For 10 crystals of space group I-42m, we calculated the minimum direct gaps. The calculations used revPBE and were carried out in GPAW. The crystal structures were relaxed beforehand with PBE. Unlike the other columns, the mean atomic mass is not a calculated value. It is read off the formula.

<table>
<tr><th>crystal</th><th>mean atomic mass (u)</th><th>minimum direct gap (eV)</th></tr>
<tr><td>KLaSn2O6</td><td>51.1</td><td>1.5</td></tr>
<tr><td>Be3HgO4</td><td>36.5</td><td>1.8</td></tr>
<tr><td>Zr3HfS8</td><td>59.1</td><td>1.1</td></tr>
<tr><td>LiLaSn2O6</td><td>47.9</td><td>2.0</td></tr>
<tr><td>MgBe3O4</td><td>14.4</td><td>5.7</td></tr>
<tr><td>ZnBe3O4</td><td>19.6</td><td>4.3</td></tr>
<tr><td>Be3CdO4</td><td>25.4</td><td>3.1</td></tr>
<tr><td>NaLaSn2O6</td><td>49.5</td><td>1.8</td></tr>
<tr><td>LaLuAl2O6</td><td>46.4</td><td>3.9</td></tr>
<tr><td>LuYAl2O6</td><td>41.4</td><td>3.9</td></tr>
</table>

Crystals with a larger minimum direct gap tend to have a lower mean atomic mass. Compare LaLuAl2O6 with Be3HgO4. The minimum direct gap is 3.9 eV for LaLuAl2O6 and 1.8 eV for Be3HgO4. The mean atomic mass is 46.4 u for LaLuAl2O6 and 36.5 u for Be3HgO4. So LaLuAl2O6 has the larger minimum direct gap but the higher mean atomic mass.